### Surface energy, electron affinity, band gap and ionisation energy across films with (110) faces

This brief covers 6 films with (110) faces. For each, it gives surface energy, electron affinity, band gap and ionisation energy. The values come from PBE+D3 calculations run in SIESTA 5.4.2.

| crystal | crystal structure | film | surface energy (J/m²) | electron affinity (eV) | band gap (eV) | ionisation energy (eV) |
|---|---|---|---|---|---|---|
| H4BrN(110) | P-43m | 11.2 Å | 0.311 | 1.50 | 4.01 | 5.51 |
| AlN(110) | zinc blende | 6.2 Å | 2.731 | 3.27 | 2.53 | 5.80 |
| ZnSe(110) | zinc blende | 11.9 Å | 0.591 | 3.98 | 1.86 | 5.85 |
| CdS(110) | zinc blende | 12.4 Å | 0.616 | 4.22 | 1.68 | 5.90 |
| InSb(110) | zinc blende | 4.7 Å | 0.458 | 3.53 | 1.11 | 4.64 |
| CdO(110) | zinc blende | 7.2 Å | 1.038 | 4.93 | 0.76 | 5.69 |

H4BrN(110) has the largest band gap in the table: 4.01 eV. CdO(110) has the smallest: 0.76 eV. The trend is negative. A larger electron affinity usually comes with a smaller band gap. ZnSe(110) and InSb(110) form an exception. ZnSe(110) has a larger electron affinity (3.98 eV against 3.53 eV). Its band gap is larger all the same (1.86 eV against 1.11 eV).